## Point defects in crystals that contain silicon: maximum atomic spin moment and maximum gap near the Fermi level

Below you'll find 8 point defects in crystals that contain silicon with their maximum atomic spin moment and maximum gap near the Fermi level. These are calculated values. The method was SCAN, run in VASP. The structures were not relaxed with the method used here. That step was done with PBE.

\begin{tabular}{lrrrr}
\hline
crystal & crystal structure & defect & max. spin moment of an atom (μB) & max. gap near the Fermi level (eV) \\
\hline
SnSiO4 & C222\_1 & Si vacancy, cell of 23 atoms & 0.94 & 1.6 \\
Si3Ge3N8 & C2 & B-doped, cell of 28 atoms & 0.09 & 3.1 \\
SiGeO4 & P2\_1 & Ga-doped, cell of 24 atoms & 0.21 & 4.2 \\
Mg4SiSnO8 & P2/m & Mg vacancy (5-fold site), cell of 27 atoms & 0.46 & 3.1 \\
TiSi5C6 & P3m1 & Sc-doped, cell of 48 atoms & 0.25 & 1.2 \\
Si2GeN4 & Cc & Si vacancy (site 1 of 2), cell of 27 atoms & 0.54 & 2.1 \\
SiO2 & P4\_12\_12 & Si vacancy, cell of 23 atoms & 0.82 & 3.9 \\
Si3N4 & I-43d & Si vacancy, cell of 27 atoms & 0.52 & 3.3 \\
\hline
\end{tabular}

The maximum gap near the Fermi level of Ga-doped SiGeO4 is the largest here, 4.2 eV. The maximum gap near the Fermi level of Sc-doped TiSi5C6 is the smallest, 1.2 eV. I see no clear relation between maximum gap near the Fermi level and maximum atomic spin moment in this table.